# Change in volume per atom and distance to the site's neighbours of point defects in crystals that contain sulfur

To get a feel for how such data can be read, we start from a table of 7 point defects in crystals that contain sulfur. Their change in volume per atom and distance to the site's neighbours were calculated with SevenNet-l3i5 in SevenNet 0.13.0.

```
crystal,crystal structure,defect,change in volume (%),mean distance to neighbours (Å)
Pb2SeS,R-3m,"Te-doped, cell of 28 atoms",1.242,3.19
Sn4TeSe2S5,Cm,"I-doped, cell of 24 atoms",3.029,3.12
MgIn2S4,I4_1/amd,"Sb-doped, cell of 28 atoms",2.647,2.84
CdCu2SnS4,I-42m,"Bi-doped, cell of 32 atoms",1.420,2.65
Pb4SeS3,Cmmm,"6.25% Al, +1.5% biaxial strain in the (001) plane",-0.238,2.65
LuVS4,I4_1/amd,"Mo-doped, cell of 36 atoms",0.679,2.19
ZnS,P6_3mc,"B-doped, cell of 32 atoms",-2.704,2.02
```

Of all the crystals listed, I-doped Sn4TeSe2S5 has the largest change in volume per atom (3.029 %) and B-doped ZnS the smallest (-2.704 %). There is a clear trend between the change in volume per atom and the distance to the site's neighbours. On the whole, the crystals with a larger change in volume per atom also show a larger distance to the site's neighbours. We should not expect the rule to hold for every pair. For Sb-doped MgIn2S4 and Te-doped Pb2SeS, the change in volume per atom values are 2.647 % and 1.242 %, so Sb-doped MgIn2S4 has the larger one, but the distance to the site's neighbours values are 2.84 Å and 3.19 Å, and the distance to the site's neighbours of Sb-doped MgIn2S4 is smaller.